The table lists the maximum zone-centre phonon frequency without LO shift, volume per atom, Young's modulus and bulk modulus of 13 crystals that contain nitrogen. All values were calculated with SevenNet-0 in SevenNet.

```json
[
  {"crystal": "Na2PNO6", "structure": "Pm", "max. phonon at Γ, no LO shift (cm⁻¹)": 1435, "volume per atom (Å³)": 14.6, "Young's modulus (GPa)": 16.46, "bulk modulus (GPa)": 14.97},
  {"crystal": "Zr3HfAlInN2", "structure": "P3m1", "max. phonon at Γ, no LO shift (cm⁻¹)": 420, "volume per atom (Å³)": 17.0, "Young's modulus (GPa)": 117.98, "bulk modulus (GPa)": 138.34},
  {"crystal": "InN", "structure": "wurtzite", "max. phonon at Γ, no LO shift (cm⁻¹)": 532, "volume per atom (Å³)": 16.1, "Young's modulus (GPa)": 125.96, "bulk modulus (GPa)": 113.83},
  {"crystal": "YAl2InN4", "structure": "P-42m", "max. phonon at Γ, no LO shift (cm⁻¹)": 623, "volume per atom (Å³)": 13.8, "Young's modulus (GPa)": 151.24, "bulk modulus (GPa)": 145.95},
  {"crystal": "HfWN", "structure": "P3m1", "max. phonon at Γ, no LO shift (cm⁻¹)": 501, "volume per atom (Å³)": 13.7, "Young's modulus (GPa)": 206.92, "bulk modulus (GPa)": 252.56},
  {"crystal": "Y2ScAlN4", "structure": "R-3m", "max. phonon at Γ, no LO shift (cm⁻¹)": 640, "volume per atom (Å³)": 12.4, "Young's modulus (GPa)": 220.63, "bulk modulus (GPa)": 193.57},
  {"crystal": "ZrHfMo2N4", "structure": "Pmm2", "max. phonon at Γ, no LO shift (cm⁻¹)": 588, "volume per atom (Å³)": 11.1, "Young's modulus (GPa)": 246.81, "bulk modulus (GPa)": 300.86},
  {"crystal": "ZrHfN2", "structure": "C2", "max. phonon at Γ, no LO shift (cm⁻¹)": 499, "volume per atom (Å³)": 12.0, "Young's modulus (GPa)": 257.80, "bulk modulus (GPa)": 268.60},
  {"crystal": "Zr3Hf2Ti2N7", "structure": "C2/m", "max. phonon at Γ, no LO shift (cm⁻¹)": 562, "volume per atom (Å³)": 11.4, "Young's modulus (GPa)": 290.19, "bulk modulus (GPa)": 276.09},
  {"crystal": "ZrHf2CN2", "structure": "C2", "max. phonon at Γ, no LO shift (cm⁻¹)": 612, "volume per atom (Å³)": 12.2, "Young's modulus (GPa)": 294.32, "bulk modulus (GPa)": 239.03},
  {"crystal": "HfMoN2", "structure": "Pmm2", "max. phonon at Γ, no LO shift (cm⁻¹)": 579, "volume per atom (Å³)": 10.9, "Young's modulus (GPa)": 302.68, "bulk modulus (GPa)": 337.74},
  {"crystal": "Ti4MoCN4", "structure": "Imm2", "max. phonon at Γ, no LO shift (cm⁻¹)": 538, "volume per atom (Å³)": 9.8, "Young's modulus (GPa)": 313.26, "bulk modulus (GPa)": 278.98},
  {"crystal": "HfTi2CN2", "structure": "Imm2", "max. phonon at Γ, no LO shift (cm⁻¹)": 566, "volume per atom (Å³)": 10.6, "Young's modulus (GPa)": 348.86, "bulk modulus (GPa)": 264.23}
]
```

The volume per atom and the Young's modulus tend to move in opposite directions. A larger volume per atom mostly goes with a lower Young's modulus. One exception is ZrHf2CN2. It has a larger volume per atom than ZrHfMo2N4 (12.2 Å³ against 11.1 Å³), but a higher Young's modulus (294.32 GPa against 246.81 GPa).